Exercise: comparing lattice parameter b and volume per atom across crystals of space group Pm that contain oxygen

The table below lists the lattice parameter b and volume per atom of 10 crystals of space group Pm that contain oxygen, all calculated with vdW-DF-C09 in SIESTA.

```
crystal	b (Å)	volume per atom (Å³)
TaNbO5	3.86	13.855
TaNb2VO10	3.77	13.429
TaNb2PO10	3.74	13.008
HfTi2WO8	3.01	11.149
TaNb2AsO10	3.78	13.482
TaNb2SbO10	3.86	14.062
Zn2CdSnO4	3.26	13.469
WMoO6	3.74	12.254
Hf2WSiO8	3.01	11.043
Ta3VO10	3.78	13.381
```

If we order the crystals by volume per atom, the lattice parameter b mostly increases along the list as well. A case that runs against it is Zn2CdSnO4, whose volume per atom of 13.469 Å³ exceeds the 13.381 Å³ of Ta3VO10, while its lattice parameter b of 3.26 Å is smaller than the value for Ta3VO10, 3.78 Å. Going down the group, the volume per atom rises at each step: TaNb2PO10 13.008 Å³, TaNb2AsO10 13.482 Å³, TaNb2SbO10 14.062 Å³.